Computed volume per atom, density of states near the Fermi level and formation energy of crystals that contain carbon

For 18 crystals that contain carbon, I calculated the volume per atom, density of states near the Fermi level and formation energy with PBEsol in VASP 6.6.1, and the results are in the table below.

```
crystal       structure  volume per atom (Å³)  DOS within 0.2 eV of the Fermi level (states/eV per atom)  formation energy (eV/atom)
PtSiC      half-Heusler                 13.31                                                      0.438                        0.88
NbPbC2            P-3m1                 16.43                                                      0.368                        0.77
NbGe2Pb2C          P3m1                 21.94                                                      0.494                        0.71
LaBC               I4mm                 17.95                                                      0.565                        0.21
Si9C                R3m                 18.09                                                      0.071                        0.19
Ta2VC3              P-6                 10.94                                                      0.485                       −0.05
NbW4C5            P-6m2                 10.49                                                      0.263                       −0.23
HfCrSiC             R3m                 12.84                                                      0.603                       −0.37
Sc3CoB2C2          Imm2                 11.64                                                      0.646                       −0.39
Ta2VC3           I4/mmm                 10.39                                                      0.393                       −0.59
Nb4C3              R-3m                 12.22                                                      0.389                       −0.63
Ti2SnC         P6_3/mmc                 14.55                                                      0.454                       −0.82
Ti4Sn2CN          P-3m1                 14.34                                                      0.600                       −1.03
HfV3CN3            P4mm                  9.46                                                      0.765                       −1.15
Zr3CN               R3m                 14.73                                                      0.697                       −1.21
Hf4CN2           I4/mmm                 13.25                                                      0.459                       −1.46
Zr4CN3             R-3m                 12.06                                                      0.296                       −1.73
Hf5CN4             R-3m                 11.51                                                      0.295                       −1.81
```

No clear link shows up between the density of states near the Fermi level and the formation energy in this set.